## Calculated minimum optical phonon frequency, transverse speed of sound and lattice parameter a for crystals of the Cu3Au type

For 15 crystals of the Cu3Au type, the minimum optical phonon frequency, transverse speed of sound and lattice parameter a given below were obtained from EAM calculations performed in LAMMPS.

```
crystal  min. optical phonon at Γ (cm⁻¹)  transverse speed of sound (km/s)  a (Å)
CoCu3                                179                             2.503   3.60
Ni3Pt                                154                             2.283   3.58
Cu3Pt                                143                             1.952   3.61
Ti3Ag                                143                             2.310   4.16
Al3Ag                                133                             2.420   4.06
Ni3Au                                133                             1.992   3.67
Cu3Ag                                128                             2.289   3.76
Fe3Au                                125                             1.868   3.73
AlPd3                                117                             2.137   3.93
AlAg3                                107                             1.881   4.07
AgPt3                                104                             1.843   3.92
MgAg3                                103                             1.629   4.17
Ag3Au                                 99                             1.634   4.07
Au3Pd                                 85                             1.379   4.03
Au3Pb                                 29                             1.042   4.31
```

In most cases, the minimum optical phonon frequency is higher where the transverse speed of sound is higher. Cu3Ag and Cu3Pt run counter to this trend. The transverse speed of sound is 2.289 km/s for Cu3Ag and 1.952 km/s for Cu3Pt, whereas the minimum optical phonon frequency is 128 cm⁻¹ and 143 cm⁻¹, so that the minimum optical phonon frequency of Cu3Ag is lower despite its higher transverse speed of sound. The mean minimum optical phonon frequency is 150 cm⁻¹ among the 3 crystals that contain copper and 111 cm⁻¹ among the remainder.